**Crystals that contain nitrogen compared by effective hole mass, density and volume per atom**

Values of effective hole mass, density and volume per atom were computed with rVV10 in VASP for 11 crystals that contain nitrogen. They are listed below.

\begin{tabular}{lrrrr}
\hline
crystal & structure & hole mass (mₑ) & density (g/cm³) & volume per atom (Å³) \\
\hline
H4CSN2 & P-42\_1m & 2.17 & 1.300 & 12.154 \\
H4SeCN2 & P-42\_1m & 2.02 & 1.895 & 13.473 \\
H4C9N2O & C2/m & 1.84 & 1.713 & 9.459 \\
HfTiN2F2 & P-4m2 & 1.13 & 7.357 & 10.998 \\
Al2B2P3N & P-6m2 & 0.97 & 2.004 & 18.907 \\
SiGe4SnN8 & R3m & 0.73 & 5.995 & 10.870 \\
ScAl2In2N5 & R3m & 0.62 & 4.820 & 13.731 \\
Al2In2BN5 & R3m & 0.47 & 5.056 & 11.971 \\
Al2GaIn2N5 & R3m & 0.33 & 5.346 & 13.150 \\
HfGeN2 & R-3m & 0.26 & 8.758 & 13.230 \\
TaNbN2 & Imm2 & 0.19 & 11.152 & 11.237 \\
\hline
\end{tabular}

The effective hole mass and the density tend to change in opposite directions: crystals with a larger effective hole mass mostly have a lower density. HfTiN2F2 has a larger effective hole mass than ScAl2In2N5 (1.13 mₑ against 0.62 mₑ), but its density is higher (7.357 g/cm³ against 4.820 g/cm³). SiGe4SnN8 and Al2In2BN5 also deviate from the trend: SiGe4SnN8 has the larger effective hole mass (0.73 mₑ against 0.47 mₑ), but its density is higher (5.995 g/cm³ against 5.056 g/cm³). With 2.17 mₑ, H4CSN2 has the largest effective hole mass in the table, while TaNbN2 has the smallest, 0.19 mₑ. Averaged over the 3 crystals that contain carbon, the effective hole mass is 2.01 mₑ, compared with 0.59 mₑ for the remaining crystals.